# Table of mean nearest-neighbour distance and ionisation energy for films that contain arsenic

This table contains 13 films that contain arsenic. Their mean nearest-neighbour distance and ionisation energy were not taken from experiment but calculated with r2SCAN in the unnamed code.

| crystal | crystal structure | film | mean nearest-neighbour distance (Å) | ionisation energy (eV) |
|---|---|---|---|---|
| BAs(110) | zinc blende | 8.5 Å | 2.0335 | 5.40 |
| Al2Ga3Sb4As(100) | Imm2 | 4.3 Å | 2.5512 | 5.15 |
| GaInSbAs(11-20) | R3m | 8.8 Å | 2.5691 | 4.95 |
| BaCd2As2(10-11) | P-3m1 | 13.9 Å | 2.8082 | 4.52 |
| ZnSnSbAs(11-20) | R3m | 4.3 Å | 2.5239 | 5.10 |
| AlGa3As2P2(010) | Cm | 5.9 Å | 2.3673 | 5.54 |
| Al2Ga2AsP3(010) | Cm | 9.8 Å | 2.3509 | 5.66 |
| Ga6Sb2AsP3(100) | C2 | 6.1 Å | 2.4038 | 5.36 |
| GaAlAs2(110) | I-42d | 6.0 Å | 2.4362 | 5.46 |
| Zn7Al7As2P5S7(11-20) | – | 13 Å, As at the surface | 2.3042 | 6.02 |
| AlGaIn4As6(010) | Cm | 12.6 Å | 2.5230 | 5.08 |
| Ba2CdAs2(100) | Cmc2_1 | 6.8 Å | 2.8613 | 3.43 |
| Cs4CdAsP(11-20) | R3m | 12.4 Å | 3.0678 | 2.24 |

Of all entries, Zn7Al7As2P5S7(11-20) has the highest ionisation energy, at 6.02 eV, and Cs4CdAsP(11-20) the lowest, at 2.24 eV. For most crystals in the table, a higher ionisation energy is accompanied by a smaller mean nearest-neighbour distance. One deviation is found for Al2Ga3Sb4As(100) and AlGaIn4As6(010). The ionisation energy is 5.15 eV for Al2Ga3Sb4As(100) and 5.08 eV for AlGaIn4As6(010), while the mean nearest-neighbour distance is 2.5512 Å and 2.5230 Å, so the mean nearest-neighbour distance of Al2Ga3Sb4As(100) is larger despite its higher ionisation energy. When the table is divided into the 3 crystals that contain cadmium and the rest, mean values of the ionisation energy of 3.40 eV and 5.37 eV are found.